Density and volume per atom for a set of crystals that contain titanium

We report the density and volume per atom of 10 crystals that contain titanium. The values were obtained from MACE-MPA-0 calculations in MACE 0.3.16. The mean atomic mass in the table is not a result of the calculations. It follows directly from the chemical formula.

| crystal | structure | density (g/cm³) | volume per atom (Å³) | mean atomic mass (u) |
|---|---|---|---|---|
| TiMoN2 | Pmma | 7.17 | 9.96 | 43.0 |
| TiVGe4 | F222 | 6.98 | 15.45 | 64.9 |
| TiNb2VSe8 | C2/m | 5.92 | 21.43 | 76.4 |
| ZrHfTi2O8 | P2_1 | 5.87 | 11.64 | 41.1 |
| Li2TiWO6 | P4/m | 5.15 | 11.02 | 34.2 |
| TiCrAlC | P6_3mc | 4.65 | 12.40 | 34.7 |
| Sc3TiN4 | Pm-3m | 4.53 | 10.95 | 29.8 |
| TiVO3 | R3c | 4.48 | 10.89 | 29.4 |
| Ti2SiC | Pmmn | 4.34 | 12.99 | 34.0 |
| TiSi3O8 | P-4m2 | 1.90 | 18.98 | 21.7 |

Of all crystals listed, TiNb2VSe8 has the largest volume per atom (21.43 Å³), while TiMoN2 has the smallest volume per atom (9.96 Å³). The data give no clear sign that the mean atomic mass depends on the volume per atom.